Computed band gap, electron affinity and ionisation energy for films that contain nitrogen

Each row of the table is one of 9 films that contain nitrogen, and the columns give the band gap, electron affinity and ionisation energy. These values were obtained by calculation with HSE03 in VASP. The structures used here were relaxed beforehand with r2SCAN, another method.

| crystal | crystal structure | film | band gap (eV) | electron affinity (eV) | ionisation energy (eV) |
|---|---|---|---|---|---|
| Sc3InN4(100) | I4/mmm | 4.5 Å | 2.0 | 2.270 | 4.3 |
| Sc5InN6(100) | C2/m | 9.6 Å | 1.4 | 2.415 | 3.8 |
| ScGaN2(11-20) | P3m1 | 5.0 Å | 2.3 | 2.567 | 4.9 |
| YScN2(010) | C2/m | 5.0 Å | 0.4 | 2.575 | 3.0 |
| Sc3AlN4(010) | C2/m | 4.6 Å | 1.1 | 2.784 | 3.9 |
| Sc4AlN5(010) | Immm | 8.9 Å | 1.2 | 2.843 | 4.1 |
| AlGaPN(11-20) | P3m1 | 7.0 Å | 1.9 | 3.715 | 5.6 |
| Ga3AsN2(110) | Cmc2_1 | 10.3 Å | 1.9 | 3.871 | 5.8 |
| SiGeSnN4(010) | P2_1/m | 7.9 Å | 0.9 | 5.308 | 6.2 |

Of all the crystals listed, SiGeSnN4(010) has the highest ionisation energy and YScN2(010) the lowest ionisation energy, with 6.2 eV and 3.0 eV. Sort the rows by electron affinity and the ionisation energy mostly climbs along with it, so a larger electron affinity usually means a higher ionisation energy. Not every pair follows this rule. YScN2(010) has a larger electron affinity than Sc3InN4(100) (2.575 eV against 2.270 eV), yet its ionisation energy is lower: 3.0 eV against 4.3 eV. Averaged over the 6 crystals that contain scandium, the ionisation energy is 4.0 eV, compared with 5.9 eV for the remaining crystals. Compare ScGaN2(11-20) and YScN2(010). Their electron affinity is almost identical (2.567 eV and 2.575 eV), while their ionisation energy differs clearly (4.9 eV and 3.0 eV).